A table of crystals that contain zinc and their formation energy and density of states at the Fermi level

We calculated the formation energy and density of states at the Fermi level for 7 crystals that contain zinc with PBEsol in VASP, and the results are listed below. Unlike the other columns, the mean atomic mass is not calculated from the crystal structure but from the formula alone.

```
crystal     structure  formation energy (eV/atom)  mean atomic mass (u)  DOS at the Fermi level (states/eV per atom)
Zn5Ni4Pt         C2/m                     −0.3251                  75.7                                          0.3
ZnTe        rock salt                     −0.1635                  96.5                                          0.5
ZnAu2SnTe4      I-42m                     −0.1162                 136.1                                          0.2
VZnNi            Imm2                     −0.0744                  58.3                                          0.8
Zn2HgSn            Cm                      0.0956                 112.5                                          0.3
MnZn        CsCl type                      0.0998                  60.2                                          0.6
ZnGe2H6        I4/mmm                      0.4703                  24.1                                          0.1
```

Of all the crystals in the table, VZnNi has the highest density of states at the Fermi level, 0.8 states/eV per atom, and ZnGe2H6 has the lowest, 0.1 states/eV per atom. For this set of crystals, there is no clear link between the mean atomic mass and the density of states at the Fermi level.